### Calculated mean nearest-neighbour distance and effective hole mass of crystals of two elements

The mean nearest-neighbour distance and effective hole mass of 7 crystals of two elements were calculated with PBE, using GPAW, and are collected in the table.

| crystal | structure | mean nearest-neighbour distance (Å) | hole mass (mₑ) |
|---|---|---|---|
| YF3 | Fm-3m | 2.41 | 2.50 |
| MgO | P4_2/mnm | 1.97 | 2.01 |
| CaBr2 | rutile | 2.92 | 1.77 |
| TiO2 | Pbca | 1.89 | 1.54 |
| Li3P | P6_3/mmc | 2.48 | 0.64 |
| Cu2O | Pn-3m | 1.87 | 0.45 |
| ZnSe | P3m1 | 2.48 | 0.23 |

The largest mean nearest-neighbour distance belongs to CaBr2 (2.92 Å) and the smallest to Cu2O (1.87 Å). The effective hole mass and the mean nearest-neighbour distance appear unrelated for these crystals.